The following table collects the calculated volume per atom, band gap and density of 9 crystals of four elements. The calculations were carried out in CP2K at the PBE+D3 level. The column of mean atomic masses does not derive from the calculations. It follows from the composition given by the formula.

| crystal | volume per atom (Å³) | band gap (eV) | density (g/cm³) | mean atomic mass (u) |
|---|---|---|---|---|
| SrLiAl3P4 (P-43m) | 22.429 | 1.407 | 2.463 | 33 |
| AlBPN (P3m1) | 11.432 | 1.385 | 3.006 | 21 |
| SrAlSiH (P3m1) | 18.779 | 0.695 | 3.177 | 36 |
| In4Sb2AsP (Pm) | 31.587 | 0.000 | 5.314 | 101 |
| Ga2BSbAs2 (Cm) | 21.650 | 0.000 | 5.393 | 70 |
| ZnCuSn2O4 (I4mm) | 16.454 | 0.000 | 5.429 | 54 |
| Cd5Hg2TeS6 (R3m) | 26.971 | 0.000 | 5.643 | 92 |
| MgZn3HgTe5 (R3m) | 31.138 | 0.536 | 5.648 | 106 |
| Bi3SbTe3S3 (Cm) | 30.266 | 0.531 | 6.736 | 123 |

Crystals with a higher mean atomic mass tend to have a larger volume per atom as well. Of ZnCuSn2O4 and SrLiAl3P4, it is ZnCuSn2O4 that has the higher mean atomic mass (54 u, against 33 u for SrLiAl3P4). Its volume per atom, however, is smaller: 16.454 Å³ against 22.429 Å³.

The largest volume per atom in the table belongs to In4Sb2AsP, with 31.587 Å³, and the smallest to AlBPN, with 11.432 Å³. Averaged over the 3 crystals that contain tellurium, the volume per atom is 29.458 Å³, compared with 20.389 Å³ for the others.